## Crystals of space group P4/mmm: mean nearest-neighbour distances

For 15 crystals of space group P4/mmm, mean nearest-neighbour distances as calculated with PBE using the unnamed code. Mean atomic mass follows from the formula, not from the calculations.

\begin{tabular}{lrr}
\hline
crystal & mean nearest-neighbour distance (Å) & mean atomic mass (u) \\
\hline
K2SnPbCl6 & 3.0297 & 61.7 \\
SrCaTi2O6 & 2.1083 & 31.9 \\
Ba2ScSbO6 & 2.2062 & 53.7 \\
Mn3Co2Ni & 2.4877 & 56.9 \\
InPt5Pb & 2.8404 & 185.3 \\
Ba2VAsO6 & 2.1335 & 49.7 \\
Si3GeO8 & 2.0021 & 23.7 \\
Cs2ZrCl2F4 & 2.5599 & 56.0 \\
KLaTi2O6 & 2.1138 & 37.0 \\
Zn2Fe6BN & 2.0326 & 49.1 \\
CoWSi4 & 2.3581 & 59.2 \\
NiAg2Ru & 2.7106 & 93.9 \\
CaLa2CdAg4 & 3.1911 & 107.7 \\
ZrHf3O8 & 2.2080 & 62.9 \\
Ti2CuPt & 2.6999 & 88.6 \\
\hline
\end{tabular}

Mostly, a crystal with a higher mean atomic mass also has a larger mean nearest-neighbour distance. ZrHf3O8 and Cs2ZrCl2F4 go against this. ZrHf3O8 has the higher mean atomic mass (62.9 u against 56.0 u) but a smaller mean nearest-neighbour distance (2.2080 Å against 2.5599 Å). Mean nearest-neighbour distance ranges from 2.0021 Å for Si3GeO8 to 3.1911 Å for CaLa2CdAg4. Despite close mean atomic mass values of 61.7 u and 62.9 u, K2SnPbCl6 and ZrHf3O8 differ clearly in mean nearest-neighbour distance: 3.0297 Å and 2.2080 Å.